### Results for crystals of space group P-3m1: net spin moments per atom

The following table presents the net spin moments per atom of 8 crystals of space group P-3m1, as calculated with WC using FLEUR MaX-R8.1. Structural relaxation preceded these calculations and was performed with PBEsol. Unlike the other quantities, the mean atomic mass is determined by the formula alone and was not calculated.

```
crystal,net moment per atom (μB),mean atomic mass (u)
Li2FeO2,0.8,20
Fe3Co2Ni,2.0,57
MnFe2Ni9,1.2,58
GdY2N3,1.2,63
Fe3Co2Pd,2.0,65
GdLuO3,1.4,76
Fe3Co2Pt,2.1,80
Gd2SeO2,2.8,85
```

The net spin moment per atom ranges from 0.8 μB for Li2FeO2 to 2.8 μB for Gd2SeO2. As a rule, though with some deviations, the crystals whose mean atomic mass is higher are also those whose net spin moment per atom is larger. One deviation concerns GdY2N3 and Fe3Co2Ni. The mean atomic mass is higher for GdY2N3, at 63 u against 57 u, but the net spin moment per atom of GdY2N3, 1.2 μB, is smaller than that of Fe3Co2Ni, 2.0 μB. On average, the net spin moment per atom is 2.0 μB for the 3 crystals that contain cobalt and 1.5 μB for the others. Although the mean atomic mass of Fe3Co2Ni (57 u) is close to that of MnFe2Ni9 (58 u), the two crystals differ markedly in net spin moment per atom: 2.0 μB against 1.2 μB.